## Results for crystals that contain strontium: density and band gap

The table lists the density and band gap of 7 crystals that contain strontium, calculated with PBEsol+U in VASP 6.6.1.

| crystal | density (g/cm³) | band gap (eV) |
|---|---|---|
| SrMnO3 (P6_3/mmc) | 5.1 | 1.6 |
| SrY (Cmmm) | 3.8 | 0.0 |
| BaSrZnTeO6 (F-43m) | 6.7 | 1.1 |
| SrEuMg4Sb4 (P2/m) | 4.7 | 0.6 |
| SrLa (Cmmm) | 4.5 | 0.0 |
| SrTi3O6 (P4/mmm) | 4.6 | 0.9 |
| SrYbMg4Sb4 (P2/m) | 4.9 | 0.6 |

Where the band gap was larger, the density was usually higher too. SrTi3O6 and SrYbMg4Sb4 went against this tendency. SrTi3O6 had the larger band gap (0.9 eV against 0.6 eV), yet its density (4.6 g/cm³) was lower than that of SrYbMg4Sb4 (4.9 g/cm³). The 3 crystals that contain oxygen had a mean density of 5.5 g/cm³. The others had a mean of 4.5 g/cm³.